Calculated density of states near the Fermi level, maximum atomic spin moment and Fermi velocity of crystals with the Heusler structure

We calculate the density of states near the Fermi level, maximum atomic spin moment and Fermi velocity of 14 crystals with the Heusler structure with PBE, using VASP, and collect the results in the table below. The column for mean atomic mass comes from the formula alone.

<table>
<tr><th>crystal</th><th>mean atomic mass (u)</th><th>DOS within 0.2 eV of the Fermi level (states/eV per atom)</th><th>max. spin moment of an atom (μB)</th><th>mean Fermi velocity (×10⁵ m/s)</th></tr>
<tr><td>MnGaPt2</td><td>128.71</td><td>0.51</td><td>3.8</td><td>6.303</td></tr>
<tr><td>MnCo2Ge</td><td>61.36</td><td>0.33</td><td>3.1</td><td>5.080</td></tr>
<tr><td>Li2MnSn</td><td>46.88</td><td>0.51</td><td>4.0</td><td>5.043</td></tr>
<tr><td>MnNi2Ge</td><td>61.24</td><td>0.67</td><td>3.4</td><td>4.073</td></tr>
<tr><td>Mn2FeSn</td><td>71.11</td><td>0.54</td><td>2.9</td><td>3.882</td></tr>
<tr><td>MnRu2Ge</td><td>82.43</td><td>0.64</td><td>3.0</td><td>2.911</td></tr>
<tr><td>CoAg2Ru</td><td>93.94</td><td>1.14</td><td>1.9</td><td>2.841</td></tr>
<tr><td>Co2AgSn</td><td>86.11</td><td>1.28</td><td>0.9</td><td>2.754</td></tr>
<tr><td>AlCu2W</td><td>84.48</td><td>1.15</td><td>0.0</td><td>2.498</td></tr>
<tr><td>Ni2ReSn</td><td>105.58</td><td>0.98</td><td>1.1</td><td>2.444</td></tr>
<tr><td>TbInAu2</td><td>166.92</td><td>1.64</td><td>5.7</td><td>2.435</td></tr>
<tr><td>Mn2FeSi</td><td>48.45</td><td>0.83</td><td>2.1</td><td>2.056</td></tr>
<tr><td>VNi2Pb</td><td>93.88</td><td>1.45</td><td>1.3</td><td>1.718</td></tr>
<tr><td>LiSmHg2</td><td>139.62</td><td>2.44</td><td>5.5</td><td>1.652</td></tr>
</table>

Of all crystals in the table, TbInAu2 has the largest maximum atomic spin moment (5.7 μB) and AlCu2W the smallest (0.0 μB). Sorting by Fermi velocity does not bring the maximum atomic spin moment values into any clear order.